For 8 crystals of space group Amm2 that contain antimony, the maximum zone-centre phonon frequency without LO shift, formation energy, bulk modulus and minimum optical phonon frequency were calculated with PBE using the unnamed code, and the results are collected in the table below.

| crystal | max. phonon at Γ, no LO shift (cm⁻¹) | formation energy (eV/atom) | bulk modulus (GPa) | min. optical phonon at Γ (cm⁻¹) |
|---|---|---|---|---|
| In4SbAs2P | 275.1 | -0.1804 | 46.5 | 33.2 |
| Ga3InSb4 | 198.9 | -0.1372 | 42.0 | 34.1 |
| In4SbAsP2 | 283.4 | -0.1739 | 49.2 | 36.9 |
| AlIn3Sb2P2 | 338.5 | -0.1673 | 49.2 | 37.0 |
| Ga4SbAs2P | 316.7 | -0.2774 | 58.0 | 46.7 |
| Ga4SbAsP2 | 329.4 | -0.2893 | 61.6 | 48.3 |
| Al4SbAs2P | 379.4 | -0.3992 | 64.1 | 57.2 |
| Al4SbAsP2 | 401.1 | -0.4289 | 67.9 | 59.4 |

There is a general tendency for the bulk modulus to be lower where the formation energy is higher, although the pattern is not strict. AlIn3Sb2P2 and In4SbAs2P illustrate an exception: the formation energy of AlIn3Sb2P2 (-0.1673 eV/atom) is higher than that of In4SbAs2P (-0.1804 eV/atom), but the bulk modulus of AlIn3Sb2P2 (49.2 GPa) is higher than that of In4SbAs2P (46.5 GPa). A mean formation energy of -0.1647 eV/atom is found for the 4 crystals that contain indium, and one of -0.3487 eV/atom for those that do not.